Table of work function and density of states near the Fermi level: films with (010) faces

The table below lists the work function and density of states near the Fermi level of 9 films with (010) faces, which I calculated with LDA in SIESTA. The geometries come from an earlier relaxation with PBEsol.

```
crystal,crystal structure,film,work function (eV),DOS within 0.2 eV of the Fermi level (states/eV per atom)
NiPtSi2(010),Pmc2_1,17.4 Å,4.8,0.42
NbWO4(010),Cmmm,10.5 Å,4.9,0.48
TiPdSi2(010),P2_1/m,7.0 Å,4.5,0.60
Pd7Se2(010),P2_1/c,10.7 Å,5.1,0.61
PtSi(010),Pnma,3.6 Å,5.1,0.64
TiVS2(010),Pmc2_1,17.4 Å,2.4,0.65
MnCoSi(010),Pnma,3.6 Å,4.5,0.88
Nb2AsP(010),Imm2,5.1 Å,4.4,0.90
Ag3O4(010),P2_1/c,4.6 Å,6.7,0.92
```

Of all entries, Ag3O4(010) comes out with the largest work function (6.7 eV). The smallest work function is that of TiVS2(010), at 2.4 eV. The density of states near the Fermi level and the work function do not appear to be related in any clear way here. The density of states near the Fermi level is almost equal for PtSi(010) and TiVS2(010), 0.64 states/eV per atom against 0.65 states/eV per atom, yet the work function differs clearly, 5.1 eV against 2.4 eV.